Listed below are 10 crystals that contain silver together with their effective electron mass and mean nearest-neighbour distance, as calculated with PBEsol in the unnamed plane-wave code.

```
crystal              electron mass (mₑ)  mean nearest-neighbour distance (Å)
BaAg2O2 (I4_1/amd)                 0.98                               2.1539
Sc2AgAuO4 (P-6m2)                  0.66                               2.0555
TaAgO3 (R-3c)                      0.46                               2.0655
LiTa2AgS6 (R3)                     0.41                               2.3674
LaGa2Ag3O6 (C2/m)                  0.40                               2.0591
AlGa2Ag3O6 (C2/m)                  0.38                               1.9760
Al3AgAs2Te2 (P-4m2)                0.38                               2.5465
KAgGeO3 (C2/c)                     0.36                               1.9786
Cs5AgTe3 (P-62m)                   0.29                               3.3009
GaAg2BS4 (I-4)                     0.19                               2.1201
```

No clear connection between the effective electron mass and the mean nearest-neighbour distance emerges from these data. For the 6 crystals that contain oxygen, the effective electron mass averages 0.54 mₑ. The other crystals in the table average 0.32 mₑ. The effective electron mass spans a range from 0.19 mₑ for GaAg2BS4 to 0.98 mₑ for BaAg2O2.

Not every crystal considered here need be one that can be made. Some exist only on paper, and calculations of this kind cannot settle the question.